Calculations with PBEsol in VASP gave the volume per atom, density and formation energy shown below for 7 crystals that contain carbon. No calculation is needed for the mean atomic mass, which follows from the formula.

```
crystal,structure,volume per atom (Å³),density (g/cm³),mean atomic mass (u),formation energy (eV/atom)
Al2CO,P-6m2,10.50,3.241,20.5,-1.25
Si8GeSnC6,Pm,12.66,4.000,30.5,0.17
Si4GeC,Pm,16.21,3.363,32.8,0.36
TiNb3C2N2,R3m,10.52,7.471,47.3,-1.09
TiIn3C3,P6_3/mmc,15.02,6.767,61.2,0.76
Hf3Ti3Si2C4,P3m1,13.03,8.321,65.3,-0.90
Ge9Sn4C3,P3m1,20.94,5.772,72.8,0.49
```

The formation energy is highest for TiIn3C3, at 0.76 eV/atom, and lowest for Al2CO, at -1.25 eV/atom. Sorting by formation energy shows a tendency: a higher formation energy is usually paired with a larger volume per atom. The tendency does not hold for Si8GeSnC6 and Hf3Ti3Si2C4. Although Si8GeSnC6 has the higher formation energy, 0.17 eV/atom against -0.90 eV/atom, its volume per atom of 12.66 Å³ is smaller than the 13.03 Å³ of Hf3Ti3Si2C4.